We calculated density, mean nearest-neighbour distance and minimum direct gap for 7 crystals that contain boron. The runs used PBE in GPAW. Results are in the table. The calculations do not give the mean atomic mass. The formula fixes it.

```
crystal    structure  density (g/cm³)  mean nearest-neighbour distance (Å)  mean atomic mass (u)  minimum direct gap (eV)
AlB5N6            R3              3.4                               1.5973                  13.8                    5.645
AlB3N4          P3m1              3.4                               1.5895                  14.4                    4.892
BPC2          P222_1              3.3                               1.7113                  16.5                    0.768
Y2Al3BN6        P3m1              4.0                               1.8930                  29.5                    2.135
LaIn2BO6         R32              6.0                               1.8444                  47.5                    1.240
B4SbAs3        P-43m              5.4                               2.1235                  48.7                    1.184
Ba2HgB2O6       R-3m              6.1                               1.7458                  53.9                    1.555
```

The trend is positive. Crystals whose mean nearest-neighbour distance is larger usually show a higher mean atomic mass. Y2Al3BN6 and Ba2HgB2O6 do not fit. With 1.8930 Å against 1.7458 Å, Y2Al3BN6 has the larger mean nearest-neighbour distance. Its mean atomic mass, 29.5 u, is nonetheless lower than that of Ba2HgB2O6, 53.9 u. B4SbAs3 has the largest mean nearest-neighbour distance in the table, at 2.1235 Å. AlB3N4 has the smallest, at 1.5895 Å.